Here we collect calculated values of the mean nearest-neighbour distance, Poisson's ratio and transverse speed of sound for 11 crystals of space group Pmm2 that contain copper. Every value comes from PET-OMat-S calculations run in UPET 0.3.1.

| crystal | mean nearest-neighbour distance (Å) | Poisson's ratio | transverse speed of sound (km/s) |
|---|---|---|---|
| CoNiCuIr | 2.537 | 0.2801 | 2.746 |
| HfTiCuBi3 | 2.934 | 0.2978 | 1.760 |
| Co3Ni3Cu2 | 2.469 | 0.3128 | 2.937 |
| CoNiCu2 | 2.483 | 0.3258 | 2.736 |
| CoCu2Pt2Rh | 2.605 | 0.3310 | 2.287 |
| Al4NiCu2Rh | 2.539 | 0.3406 | 2.832 |
| Co3Cu2AgSn2 | 2.608 | 0.3429 | 2.084 |
| Co4Ni2Cu5Pt | 2.493 | 0.3438 | 2.460 |
| CoCuAgSn | 2.657 | 0.3614 | 1.855 |
| CoCuPdSn | 2.702 | 0.3695 | 1.907 |
| NiCuPdSn | 2.691 | 0.3812 | 1.919 |

The largest mean nearest-neighbour distance in the table belongs to HfTiCuBi3, at 2.934 Å, and the smallest to Co3Ni3Cu2, at 2.469 Å. The transverse speed of sound and the mean nearest-neighbour distance tend to move in opposite directions: a higher transverse speed of sound mostly goes with a smaller mean nearest-neighbour distance. Compare Al4NiCu2Rh with CoNiCu2. The transverse speed of sound is 2.832 km/s for Al4NiCu2Rh and 2.736 km/s for CoNiCu2, so Al4NiCu2Rh has the higher transverse speed of sound, but its mean nearest-neighbour distance is larger: 2.539 Å against 2.483 Å.